Calculated bulk modulus, density, mean nearest-neighbour distance and shear modulus of crystals of three elements

The table lists 13 crystals of three elements with their bulk modulus, density, mean nearest-neighbour distance and shear modulus, all calculated with PBEsol in the unnamed plane-wave code.

| crystal | structure | bulk modulus (GPa) | density (g/cm³) | mean nearest-neighbour distance (Å) | shear modulus (GPa) |
|---|---|---|---|---|---|
| ZrTi4N5 | I4/m | 287 | 5.94 | 2.0830 | 180.1 |
| MgHgTe2 | I-42d | 39 | 5.88 | 2.7946 | 12.5 |
| HfTiO4 | Pmc2_1 | 46 | 4.39 | 1.8903 | 24.1 |
| Si2GeSn | Fmm2 | 64 | 4.07 | 2.4448 | 32.1 |
| WMo2O9 | Cmmm | 176 | 4.83 | 1.8964 | 110.3 |
| LaLuSe3 | Pnma | 61 | 6.93 | 2.7792 | 27.6 |
| YTaO4 | Cmc2_1 | 108 | 7.09 | 1.9938 | 71.4 |
| Si3Ge2Sn | Cm | 74 | 4.20 | 2.4133 | 47.9 |
| TiNiSi2 | P4/mmm | 171 | 5.44 | 2.5711 | 52.0 |
| CaCo2O6 | P-31m | 120 | 4.22 | 1.8768 | 52.6 |
| Ge2SnS3 | P-3m1 | 68 | 4.86 | 2.7134 | 44.8 |
| Ta2NbGe3 | P-3m1 | 162 | 10.60 | 2.5970 | 67.7 |
| ScAlAu | P6_3mc | 106 | 8.30 | 2.6898 | 56.6 |

The highest bulk modulus in the set belongs to ZrTi4N5 at 287 GPa, the lowest to MgHgTe2 at 39 GPa. On the whole, the shear modulus rises with the bulk modulus: where the bulk modulus is higher, the shear modulus tends to be higher too. TiNiSi2 and YTaO4 go the other way. Although the bulk modulus of TiNiSi2 is higher (171 GPa versus 108 GPa), its shear modulus of 52.0 GPa is lower than the 71.4 GPa found for YTaO4.